This table holds elastic constant C44, elastic constant C33, elastic constant C11 and mean nearest-neighbour distance of 7 crystals that contain nitrogen, each computed with PBEsol using the unnamed code.

| crystal | structure | C44 (GPa) | C33 (GPa) | C11 (GPa) | mean nearest-neighbour distance (Å) |
|---|---|---|---|---|---|
| TiNbCN | P4mm | 158.5 | 683 | 542.4 | 2.153 |
| ZrNb2VN4 | P3m1 | 153.6 | 644 | 564.8 | 2.153 |
| Nb2VCN2 | I4/mmm | 115.1 | 390 | 556.3 | 2.101 |
| Ti3InN2 | P6_3/mmc | 119.4 | 310 | 348.2 | 2.213 |
| GdYN2 | P-6m2 | 91.8 | 287 | 175.2 | 2.317 |
| CaMg2N2 | P-3m1 | 92.7 | 173 | 221.7 | 2.208 |
| KMgScN2 | P-4m2 | 4.0 | 69 | 126.8 | 2.293 |

As a rule, though not without exceptions, a crystal with a higher elastic constant C11 has a smaller mean nearest-neighbour distance. Not every pair follows this. For ZrNb2VN4 the elastic constant C11 is 564.8 GPa, for Nb2VCN2 it is 556.3 GPa, yet the mean nearest-neighbour distance of ZrNb2VN4, at 2.153 Å, is larger than the 2.101 Å of Nb2VCN2. The mean nearest-neighbour distance spans 2.101 Å (Nb2VCN2) to 2.317 Å (GdYN2).